This record gives calculated mean nearest-neighbour distance and density for 9 crystals that contain copper. The calculations were run in Quantum ESPRESSO with LDA. The mean atomic mass listed was obtained from the formula of each crystal.

| crystal | structure | mean nearest-neighbour distance (Å) | mean atomic mass (u) | density (g/cm³) |
|---|---|---|---|---|
| Cu2BrN | C2 | 2.04 | 55.3 | 6.0 |
| YCuO3 | cubic perovskite | 2.00 | 40.1 | 6.6 |
| ScCu2Si2 | I4/mmm | 2.39 | 45.6 | 5.5 |
| CuSe | zinc blende | 2.31 | 71.3 | 6.2 |
| Sr2CuO4 | I4/mmm | 2.04 | 43.3 | 5.8 |
| InCuO2 | R-3m | 1.89 | 52.6 | 6.7 |
| CaCu2Si2 | Fmmm | 2.48 | 44.7 | 4.9 |
| Al3Cu | Cu3Au type | 2.72 | 36.1 | 4.2 |
| InCuO | Cmme | 1.97 | 64.8 | 6.7 |

In most cases, the crystals with the larger mean nearest-neighbour distance showed the lower density. The trend did not hold for CuSe compared with Sr2CuO4. Although CuSe had the larger mean nearest-neighbour distance (2.31 Å versus 2.04 Å), its density (6.2 g/cm³) was higher than that of Sr2CuO4 (5.8 g/cm³).